**Calculated degree of spin polarisation near the Fermi level and net spin moment per atom of crystals of space group P-6m2**

CP2K 2026.2 calculations with PBE provided the degree of spin polarisation near the Fermi level and net spin moment per atom of the 15 crystals of space group P-6m2 in the table. Structural relaxation preceded these calculations and was performed with PBEsol. The mean atomic mass is not a result of the calculations. It follows from the chemical formula. The calculations do not indicate which of these crystals can actually be made, and certain of them have been described only in theory.

| crystal | mean atomic mass (u) | degree of spin polarisation (%) | net moment per atom (μB) |
|---|---|---|---|
| VAlHN2 | 21 | 26.7 | 0.148 |
| MnGa2SiO6 | 32 | 3.0 | 0.452 |
| Sc2MnSO3 | 32 | 56.9 | 0.678 |
| MnGa2GeO6 | 36 | 32.8 | 0.450 |
| MnGa2SnO6 | 41 | 17.7 | 0.394 |
| NbVC2 | 42 | 3.5 | 0.152 |
| MnMoCN | 44 | 9.9 | 0.577 |
| Mn3Fe3Ge2 | 60 | 19.7 | 1.313 |
| Mn2AlAs3 | 60 | 9.3 | 1.062 |
| CrWN2 | 66 | 55.9 | 0.363 |
| Fe2AsBr | 67 | 34.4 | 1.032 |
| Co2Pd2SiGe | 72 | 32.9 | 0.374 |
| Co6WMo | 79 | 8.2 | 0.206 |
| Ru4SiGe | 84 | 30.0 | 0.247 |
| CoRu3 | 91 | 14.8 | 0.326 |

Among the crystals listed, the net spin moment per atom gives no clear indication of the degree of spin polarisation near the Fermi level. Moving one element down its group gives the series MnGa2SiO6 3.0 %, MnGa2GeO6 32.8 %, MnGa2SnO6 17.7 %, along which the degree of spin polarisation near the Fermi level shows no consistent direction. The degree of spin polarisation near the Fermi level is highest for Sc2MnSO3, at 56.9 %, and lowest for MnGa2SiO6, at 3.0 %. The net spin moment per atom of MnGa2SiO6 (0.452 μB) is close to that of MnGa2GeO6 (0.450 μB). Their degree of spin polarisation near the Fermi level, however, differs clearly, at 3.0 % and 32.8 %.